# Computed formation energy, lattice parameter a and band gap for crystals of space group P-43m that contain phosphorus

For 10 crystals of space group P-43m that contain phosphorus, the formation energy, lattice parameter a and band gap given in the table were obtained from r2SCAN calculations performed with GPAW 26.7.0. The column of mean atomic masses is derived from the formulas and is not a result of the calculations.

| crystal | formation energy (eV/atom) | a (Å) | mean atomic mass (u) | band gap (eV) |
|---|---|---|---|---|
| GaB3P4 | -0.25 | 4.7977 | 28.26 | 0.600 |
| Ga3BP4 | -0.36 | 5.2506 | 42.98 | 1.349 |
| Al4AsP3 | -0.72 | 5.5304 | 34.47 | 1.644 |
| Ga4As3P | -0.46 | 5.6278 | 66.83 | 1.262 |
| Mg3Cu3P4 | -0.27 | 5.6292 | 38.74 | 0.000 |
| GaIn3P4 | -0.40 | 5.7961 | 67.26 | 1.201 |
| Nb2Cd3P4 | -0.11 | 5.8339 | 71.88 | 0.000 |
| In4As3P | -0.39 | 6.0470 | 89.38 | 0.321 |
| In4SbP3 | -0.31 | 6.0586 | 84.25 | 0.354 |
| Mg3Sb2P4 | -0.17 | 6.1261 | 48.93 | 0.000 |

A smaller band gap is mostly found in crystals whose formation energy is higher. Not all pairs follow the trend. For GaB3P4, the formation energy is higher than for In4As3P (-0.25 eV/atom against -0.39 eV/atom), while the band gap of GaB3P4 (0.600 eV) is larger than that of In4As3P (0.321 eV).